**Lattice parameter b and volume per atom for a set of crystals of space group Pm that contain phosphorus**

The following table summarises the lattice parameter b and volume per atom obtained so far for 13 crystals of space group Pm that contain phosphorus. Every value comes from a calculation with PET-OMAD-S+D3(BJ), run in UPET. Not all of the crystals considered here are necessarily accessible in practice, as calculations of this kind cannot show that, and some exist only on paper.

```
crystal       b (Å)  volume per atom (Å³)
ScNbP2Br2    3.5503                21.530
Al4AsP3      3.8709                20.494
Al3GaAs2P2   3.9002                20.965
Ga4As3P      3.9090                21.329
AlGa2In3P6   3.9549                22.050
Ga4In4AsP7   3.9731                22.304
Al2GaInAs3P  3.9964                22.695
Al3GaSbAs2P  4.0068                22.854
AlInAsP      4.0402                23.406
Ga4In4As7P   4.0794                24.200
AlInSbP      4.1763                26.117
AlInBiP      4.1978                27.235
In6SbAs4P    4.2782                27.818
```

As the lattice parameter b becomes larger, the volume per atom generally becomes larger as well, though a few crystals may depart from this pattern. Against this trend, Al3GaAs2P2 combines a larger lattice parameter b than ScNbP2Br2 (3.9002 Å versus 3.5503 Å) with a volume per atom that is smaller (20.965 Å³ versus 21.530 Å³). Of all the entries, In6SbAs4P shows the largest lattice parameter b, namely 4.2782 Å, and ScNbP2Br2 the smallest, namely 3.5503 Å.